For 17 crystals that contain germanium, the Poisson's ratio, shear modulus and longitudinal speed of sound were calculated with MACE-MPA-0 using MACE and are given below.

| crystal | structure | Poisson's ratio | shear modulus (GPa) | longitudinal speed of sound (km/s) |
|---|---|---|---|---|
| HfSi2GeO8 | Pmmm | 0.2506 | 137.60 | 8.139 |
| SiGe2SnO8 | Pm | 0.2499 | 127.36 | 8.097 |
| Ru2SiGe | Pmc2_1 | 0.2662 | 107.54 | 6.224 |
| Zn4SiGe3O12 | R3 | 0.2783 | 100.48 | 7.370 |
| TiCo6Si3Ge3 | P3m1 | 0.2909 | 93.12 | 6.630 |
| Ge5SnN8 | I-4 | 0.3002 | 78.98 | 6.980 |
| Ni4Si3Ge | P2_1 | 0.3068 | 69.58 | 6.190 |
| Al2Pd9Ge | P4/mmm | 0.3328 | 56.85 | 4.783 |
| TiCo4Ge | P-6m2 | 0.3863 | 48.90 | 5.650 |
| Pt4SiGe3 | Pm | 0.3594 | 48.20 | 4.107 |
| Si3Ge | R-3m | 0.2620 | 45.95 | 6.787 |
| Cr2AlGe | P6_3/mmc | 0.3462 | 28.76 | 4.459 |
| GeSn2C | P-4m2 | 0.3457 | 26.68 | 4.340 |
| TiSi2GeO8 | C2 | 0.0080 | 26.66 | 4.615 |
| Mg2TiGeS6 | R3 | 0.3614 | 18.84 | 5.312 |
| Ba2SiGe | Amm2 | 0.2690 | 16.18 | 3.272 |
| CaGe2 | I4/mmm | 0.3851 | 13.22 | 3.927 |

Among these crystals, the shear modulus is highest for HfSi2GeO8, at 137.60 GPa, and lowest for CaGe2, at 13.22 GPa. Crystals with a higher longitudinal speed of sound mostly have a higher shear modulus as well. Mg2TiGeS6 and Pt4SiGe3 run against this tendency. The longitudinal speed of sound is 5.312 km/s for Mg2TiGeS6 and 4.107 km/s for Pt4SiGe3, but the shear modulus of Mg2TiGeS6, 18.84 GPa, is lower than that of Pt4SiGe3, 48.20 GPa. A mean shear modulus of 98.03 GPa is found for the 4 crystals that contain oxygen, against 50.22 GPa for the remaining ones.